For 12 crystals of two elements, the table reports the density of states near the Fermi level and volume per atom, computed at the PBEsol level in the unnamed plane-wave code.

| crystal | DOS within 0.2 eV of the Fermi level (states/eV per atom) | volume per atom (Å³) |
|---|---|---|
| CuRu (P3m1) | 1.073 | 12.6 |
| TiMo (P2_1/m) | 1.134 | 15.5 |
| Cu2Au (antifluorite) | 0.287 | 16.3 |
| Ge5C (Imm2) | 0.078 | 18.6 |
| Pd4S (P-42_1c) | 0.509 | 14.4 |
| ThGe2 (I4_1/amd) | 0.578 | 22.2 |
| TaW2 (P-3m1) | 0.425 | 16.2 |
| MnFe5 (C2/m) | 1.114 | 10.8 |
| MnAs (NiAs type) | 0.728 | 14.7 |
| MnNi (CsCl type) | 0.775 | 11.8 |
| Ta3Pd2 (I4/mmm) | 0.683 | 16.4 |
| VCu3 (P6_3/mmc) | 0.875 | 12.0 |

Of the crystals listed, ThGe2 has the largest volume per atom (22.2 Å³) and MnFe5 the smallest (10.8 Å³). A larger volume per atom goes, for most of the crystals, with a lower density of states near the Fermi level. The tendency does not hold for TiMo and MnNi. Although the volume per atom of TiMo is larger (15.5 Å³ compared with 11.8 Å³), its density of states near the Fermi level, 1.134 states/eV per atom, is higher than that of MnNi, 0.775 states/eV per atom. The mean volume per atom is 12.4 Å³ for the 3 crystals that contain manganese and 16.0 Å³ for the rest of the table.